**Crystals of two elements: mean nearest-neighbour distance, minimum optical phonon frequency and density**

Here are 13 crystals of two elements with their mean nearest-neighbour distance, minimum optical phonon frequency and density, all calculated with PBEsol in GPAW.

| crystal | structure | mean nearest-neighbour distance (Å) | min. optical phonon at Γ (cm⁻¹) | density (g/cm³) |
|---|---|---|---|---|
| PtMo | WC type | 2.757 | 151 | 16.12 |
| SnPb | Pmma | 2.879 | 14 | 7.18 |
| Ag2Se | I4/mmm | 2.726 | 68 | 7.85 |
| Al2Pt | CdI2 type | 2.606 | 141 | 9.00 |
| CaLi2 | I4/mmm | 3.151 | 176 | 1.10 |
| Bi3Sb | R3m | 3.038 | 49 | 9.34 |
| Al7Ir | Cmmm | 2.734 | 95 | 5.22 |
| Ti5Ru3 | P4/mmm | 2.625 | 87 | 7.72 |
| FePd | R-3m | 2.647 | 121 | 10.09 |
| Si5Ge | Imm2 | 2.361 | 112 | 2.87 |
| MgCu2 | cubic Laves | 2.600 | 107 | 5.98 |
| AlCu | Fd-3m | 2.598 | 127 | 5.57 |
| ReW3 | Immm | 2.702 | 105 | 19.86 |

Between the mean nearest-neighbour distance and the minimum optical phonon frequency, this table shows no clear relation. Of all the crystals here, CaLi2 comes out with the highest minimum optical phonon frequency (176 cm⁻¹), while SnPb has the lowest (14 cm⁻¹).